## Computed distance to the site's neighbours, change in volume per atom and maximum gap near the Fermi level of point defects in crystals that contain barium

The table lists distance to the site's neighbours, change in volume per atom and maximum gap near the Fermi level for 9 point defects in crystals that contain barium, all calculated with PBEsol in VASP.

```
crystal,crystal structure,defect,mean distance to neighbours (Å),change in volume (%),max. gap near the Fermi level (eV)
BaLi2MgP2O8,P-3,"Si-doped, cell of 42 atoms",1.64,0.827,5.68
Ba2Zr7O16,R-3,"Ta-doped, cell of 25 atoms",2.02,-1.283,3.64
BaZr2PbO6,Pmm2,8.33% F,2.23,1.386,3.49
BaCaGa4O8,Imm2,12.5% Cl,2.41,11.437,2.66
BaH2,fluorite,"Sr-doped, cell of 48 atoms",2.59,-1.426,0.81
Ba2LaNbO6,C2/m,8.33% Cl,2.62,5.667,3.20
BaIF,P4/nmm,"H-doped, cell of 24 atoms",2.68,-0.217,3.62
BaTiSe3,P3m1,11.1% As,3.01,-0.264,0.31
BaS,rock salt,25% La,3.09,-7.280,1.31
```

Sorting by maximum gap near the Fermi level roughly reverses the order by distance to the site's neighbours, with a larger maximum gap near the Fermi level usually meaning a smaller distance to the site's neighbours. An exception is H-doped BaIF against BaCaGa4O8 with 12.5% Cl. Its maximum gap near the Fermi level is larger (3.62 eV against 2.66 eV), yet its distance to the site's neighbours is larger (2.68 Å against 2.41 Å). At the top of the range sits Si-doped BaLi2MgP2O8, with a maximum gap near the Fermi level of 5.68 eV. BaTiSe3 with 11.1% As is at the bottom with 0.31 eV.